# Lattice parameter a and density across a set of crystals of space group Pmm2 that contain sulfur

We calculated the lattice parameter a and density of 10 crystals of space group Pmm2 that contain sulfur with PET-OMat-S+D3(BJ), using UPET. The results are shown in the table below. The mean atomic mass in the table comes from the formula of each crystal, not from the calculations.

| crystal | a (Å) | density (g/cm³) | mean atomic mass (u) |
|---|---|---|---|
| Zn3CdS4 | 3.87 | 4.4 | 54.6 |
| Cd4Te3S | 4.49 | 5.6 | 108.1 |
| AlAuSeS | 3.90 | 6.7 | 83.7 |
| ZnCd3S4 | 4.04 | 4.7 | 66.4 |
| W3MoS8 | 3.15 | 7.1 | 75.3 |
| Mo2SeS3 | 3.18 | 5.6 | 61.2 |
| W2Se3S | 3.25 | 9.1 | 106.1 |
| ZnHgTeS | 4.17 | 6.6 | 106.4 |
| Cd2Hg2Te2SeS | 4.45 | 6.6 | 124.0 |
| ScAgTeS | 4.20 | 5.9 | 78.1 |

Of all the crystals in the table, Cd4Te3S has the largest lattice parameter a, at 4.49 Å, and W3MoS8 has the smallest lattice parameter a, at 3.15 Å. In this table, a larger lattice parameter a mostly comes with a higher mean atomic mass. We should read this as a tendency, since not every pair of crystals follows it. Zn3CdS4 does not follow this pattern. Its lattice parameter a of 3.87 Å is larger than the 3.15 Å of W3MoS8, yet its mean atomic mass, 54.6 u, is lower than that of W3MoS8 (75.3 u).